## Calculated electron mean free path at 300 K, Poisson's ratio and c-axis product of resistivity and mean free path for crystals of space group I4/mmm

Calculated with PBEsol in the unnamed code: electron mean free path at 300 K, Poisson's ratio and c-axis product of resistivity and mean free path for 9 crystals of space group I4/mmm.

| crystal | electron mean free path at 300 K (nm) | Poisson's ratio | c-axis product of resistivity and mean free path (×10⁻¹⁶ Ω m²) |
|---|---|---|---|
| NiCu2Ag | 37 | 0.3571 | 7.81 |
| TaW2 | 29 | 0.3026 | 10.69 |
| InPd3 | 25 | 0.3523 | 9.06 |
| LuAu2 | 20 | 0.3275 | 14.31 |
| Ti3Ru2 | 14 | 0.2803 | 69.98 |
| TiMo2 | 10 | 0.3049 | 14.39 |
| Pt3Re | 8 | 0.2948 | 13.74 |
| ZrRu2Si2 | 6 | 0.3182 | 9.99 |
| Ta3Nb2 | 3 | 0.3679 | 4.68 |

C-axis product of resistivity and mean free path is largest for Ti3Ru2 (69.98 ×10⁻¹⁶ Ω m²) and smallest for Ta3Nb2 (4.68 ×10⁻¹⁶ Ω m²). Crystals with a higher Poisson's ratio mostly have a smaller c-axis product of resistivity and mean free path, with some exceptions. Compare LuAu2 and TaW2. LuAu2 has a higher Poisson's ratio (0.3275 vs 0.3026), but its c-axis product of resistivity and mean free path is larger: 14.31 ×10⁻¹⁶ Ω m² vs 10.69 ×10⁻¹⁶ Ω m².